## Films with (11-20) faces compared by density of states near the Fermi level and work function

The following values of the density of states near the Fermi level and work function refer to 6 films with (11-20) faces and were obtained from BLYP calculations performed with SIESTA. Relaxation of the crystal structures had been carried out beforehand with PBE.

```
crystal,crystal structure,film,DOS within 0.2 eV of the Fermi level (states/eV per atom),work function (eV)
TiCu(11-20),WC type,8.1 Å,1.214,2.47
NbWCN(11-20),P3m1,5.9 Å,0.641,3.63
Cr2SbAs(11-20),P-6m2,7.6 Å,0.610,4.26
TaVC2(11-20),R-3m,7.7 Å,0.638,3.52
PtRh(11-20),R-3m,9.7 Å,1.928,4.57
TaS(11-20),WC type,8.2 Å,0.742,3.44
```

Among the crystals listed, PtRh(11-20) has the largest work function, at 4.57 eV, and TiCu(11-20) the smallest, at 2.47 eV. The density of states near the Fermi level does not appear to follow the work function in any systematic way for the crystals listed here.